Calculated with MACE-MPA-0 in MACE 0.3.16: minimum optical phonon frequency, Young's modulus and maximum zone-centre phonon frequency without LO shift for 18 crystals that contain gallium.

| crystal | structure | min. optical phonon at Γ (cm⁻¹) | Young's modulus (GPa) | max. phonon at Γ, no LO shift (cm⁻¹) |
|---|---|---|---|---|
| LiGaSiO4 | C2/m | 101.4 | 173.8 | 935.87 |
| NbGaO4 | Cmmm | -57.0 | 211.5 | 760.29 |
| Ga4CdCuO8 | F-43m | 112.6 | 134.2 | 687.59 |
| Nb3Ga2Fe3C2 | P-4m2 | 78.9 | 189.2 | 686.67 |
| Ga2CuSiN4 | P-6m2 | -110.2 | 155.3 | 622.01 |
| Sc3Zn2GaO8 | R-3m | 100.5 | 183.6 | 615.21 |
| GaInAg2O4 | P-6m2 | 20.7 | 100.0 | 595.47 |
| GaInAg2O4 | C2/m | 69.5 | 109.6 | 567.67 |
| Cr2GaAuO4 | C2/m | -65.2 | 106.6 | 519.17 |
| VGaGeC | P3m1 | 35.0 | 62.1 | 515.78 |
| AlGaBSb3 | C222_1 | 56.6 | 65.9 | 400.56 |
| Al6GaBiAs6 | R3m | 30.1 | 77.7 | 360.30 |
| LiZnGa2 | P2/m | 58.5 | 34.9 | 343.54 |
| Ga6As5P | P3m1 | 37.2 | 88.7 | 339.43 |
| AlGa4As5 | I-4 | 86.2 | 87.0 | 325.15 |
| GaNi2Bi | Pmn2_1 | 64.3 | 73.2 | 216.51 |
| GaInBi2Se6 | P-6m2 | -56.0 | 25.6 | 204.97 |
| Ta3GaRu2 | P4/mmm | 61.5 | 192.3 | 178.12 |

In this set, minimum optical phonon frequency does not follow Young's modulus in any clear way. Minimum optical phonon frequency is highest for Ga4CdCuO8 (112.6 cm⁻¹) and lowest for Ga2CuSiN4 (-110.2 cm⁻¹).

The negative values are imaginary phonon frequencies. They indicate that the structure is not stable in this form. Some of these crystals exist only on paper, and calculations of this kind do not show which ones can be made.